Using VASP 6.6.1 with PBE, distance to the site's neighbours and density of states near the Fermi level were calculated for 15 point defects in crystals that contain nitrogen. The table gives the results.

| crystal | crystal structure | defect | mean distance to neighbours (Å) | DOS within 0.4 eV of the Fermi level (states/eV per atom) |
|---|---|---|---|---|
| Al5GaAs2N4 | P3m1 | O-doped, cell of 48 atoms | 2.0687 | 0.148 |
| HfWN2 | P-6m2 | 11.1% Nb | 2.1969 | 0.152 |
| AlGaAsN | R3m | Fe-doped, cell of 28 atoms | 1.8798 | 0.184 |
| HfTiCN | P4/mmm | 25% Zr, +0.5% biaxial strain in the (001) plane | 2.2508 | 0.290 |
| ZrHf6N7 | C2/m | 7.14% Cl | 2.5503 | 0.309 |
| Zr2HfN3 | I4/mmm | 6.67% C | 2.2830 | 0.317 |
| NbMoN2 | P6_3/mmc | Bi-doped, cell of 32 atoms | 2.5026 | 0.324 |
| Ti2CN | R-3m | 25% O | 2.2013 | 0.344 |
| Hf5Si3N | P6_3/mcm | V-doped, cell of 36 atoms | 2.6528 | 0.364 |
| TiNbCN | R3m | Mo-doped, cell of 28 atoms | 2.1966 | 0.364 |
| Ti3CN2 | P-3m1 | O-doped, cell of 24 atoms | 2.2119 | 0.393 |
| HfTi2N3 | P-3m1 | O-doped, cell of 24 atoms | 2.2711 | 0.394 |
| ZrWN2 | P-6m2 | Mo-doped, cell of 32 atoms | 2.2283 | 0.415 |
| TaW2N3 | P-6m2 | C-doped, cell of 24 atoms | 2.1811 | 0.422 |
| CrMoCN | P3m1 | Bi-doped, cell of 36 atoms | 2.4249 | 0.487 |

Here the density of states near the Fermi level gives no useful hint about the distance to the site's neighbours. Of all entries, V-doped Hf5Si3N has the largest distance to the site's neighbours (2.6528 Å) and Fe-doped AlGaAsN the smallest (1.8798 Å).